Densities of states near the Fermi level computed for crystals that contain molybdenum

The table lists the densities of states near the Fermi level of 8 crystals that contain molybdenum, as calculated with revPBE in FLEUR MaX-R8.1. Relaxation of the crystal structures had been carried out with PBE+D3(BJ) in advance. The mean atomic mass column follows directly from the formula, not from the calculations.

| crystal | structure | DOS within 0.2 eV of the Fermi level (states/eV per atom) | mean atomic mass (u) |
|---|---|---|---|
| NbMoSe3S | P3m1 | 0.486 | 76.3 |
| ReMoSe2S2 | P3m1 | 0.480 | 84.0 |
| MoAsBr | P-6m2 | 0.899 | 83.6 |
| MoSnSe3S | P3m1 | 0.177 | 80.6 |
| MoBiBr | P-6m2 | 1.090 | 128.3 |
| ReMoSe4 | Cm | 0.414 | 99.7 |
| ReMoS4 | P-6m2 | 0.563 | 68.4 |
| ReMoTe2S2 | P-6m2 | 0.444 | 100.2 |

No systematic connection between the mean atomic mass and the density of states near the Fermi level can be made out from the values listed. ReMoSe2S2 and MoAsBr have nearly the same mean atomic mass (84.0 u and 83.6 u), but their density of states near the Fermi level differs clearly (0.480 states/eV per atom and 0.899 states/eV per atom). A density of states near the Fermi level of 1.090 states/eV per atom is calculated for MoBiBr, the highest value in the table. The lowest, 0.177 states/eV per atom, belongs to MoSnSe3S.